For 18 point defects in crystals that contain gallium we calculated the change in volume per atom and distance to the site's neighbours with MACE-MPA-0, using MACE 0.3.16, and the results are collected in the table below.

| crystal | crystal structure | defect | change in volume (%) | mean distance to neighbours (Å) |
|---|---|---|---|---|
| GaIn2N3 | P6_3mc | 5.56% C | 0.6 | 2.0943 |
| GaIn4SbP4 | R3m | Se-doped, cell of 30 atoms | 0.8 | 2.7242 |
| AlGa2B2P5 | R3m | Sn-doped, cell of 30 atoms | 2.1 | 2.5482 |
| LaGaO3 | R-3c | Pb-doped, cell of 40 atoms | 4.0 | 2.2335 |
| Ga4SbAsP2 | P3m1 | 25% Hg | 4.9 | 2.5538 |
| AlGaIn2Sb4 | Pmm2 | Zn-doped, cell of 32 atoms | -0.2 | 2.6881 |
| Ga2In2BiP3 | Cm | 25% Sn | 0.6 | 2.7178 |
| AlGa2PN2 | Cm | 25% Hg | 4.7 | 2.3193 |
| Li2AlGaTe4 | I-4 | 25% Br | 3.5 | 2.7884 |
| Ti2AlGa | Pmmm | 12.5% Cd | 1.0 | 2.8769 |
| Ga2InAs3 | Cm | Pb-doped, +0.8% biaxial strain in the (10-10) plane, cell of 24 atoms | 2.4 | 2.7283 |
| GaInSb2 | P3m1 | 5.56% Sn | 0.1 | 2.7589 |
| Al3GaO6 | R3 | 16.7% Sn | 6.3 | 2.1259 |
| Ga2O3 | C2/m | 8.33% Ge | 0.4 | 1.7966 |
| SrGa2As2 | P2/m | 6.25% Zn | 0.2 | 2.5220 |
| Ga2In2AsP3 | R3m | 8.33% Ge | 0.7 | 2.5215 |
| Ga2AsN | R3m | S-doped, cell of 28 atoms | 4.8 | 2.5375 |
| Ga2TeSe2 | I4_1md | Sn-doped, cell of 40 atoms | 0.7 | 2.6802 |

No consistent trend links the distance to the site's neighbours to the change in volume per atom in these data. Al3GaO6 with 16.7% Sn stands out with the largest change in volume per atom, 6.3 %, whereas the smallest value, -0.2 %, is found for Zn-doped AlGaIn2Sb4.